I calculated the band gaps for 9 crystals of three elements with HSE06, using VASP, and list the results below. The crystal structures were relaxed beforehand with PBEsol. Note on the table: the mean atomic mass is taken from the formula and is not a calculated quantity.

```
crystal   structure  mean atomic mass (u)  band gap (eV)
Cd2GeO4       I-42d                  51.6          2.700
TaPO4          Cmmm                  46.0          0.000
Na3SbSe4      I-43m                  63.3          1.826
AlBSb2        P-4m2                  70.3          0.589
Al2GaP3          Cm                  36.1          2.303
NbCu3S4       P-43m                  51.5          2.692
Rb4TiSe4      P-43m                  78.4          3.209
GeSb2S4       I-4m2                  63.5          0.000
TiCdSb2         R3m                 100.9          0.000
```

Mean band gap: 0.604 eV for the 4 crystals that contain antimony, 2.181 eV for the rest. I see no clear relation between band gap and mean atomic mass in this table.